**Results for crystals of three elements: minimum optical phonon frequency and refractive index**

This table holds calculated minimum optical phonon frequency and refractive index for 8 crystals of three elements. The method was PBEsol, run in VASP.

```
crystal  structure  min. optical phonon at Γ (cm⁻¹)  long-wavelength refractive index
Ga2SeS      Pmn2_1                            57.05                              2.84
SrPH           R3m                           162.87                              2.68
Sc2CdO4     spinel                           122.99                              2.15
LaLuO3        P3m1                           100.04                              2.15
LuAlO3        P3m1                           128.04                              1.98
LiScO2        R-3m                          -134.03                              1.94
YH3O3         P6_3                           149.71                              1.86
AlPO4          I-4                           112.83                              1.47
```

The minimum optical phonon frequency and the refractive index are not clearly related here. SrPH has the highest minimum optical phonon frequency in the table, at 162.87 cm⁻¹. LiScO2 has the lowest, at -134.03 cm⁻¹. In the table, negative phonon frequencies stand for imaginary ones. An imaginary frequency means the structure is not stable in this form.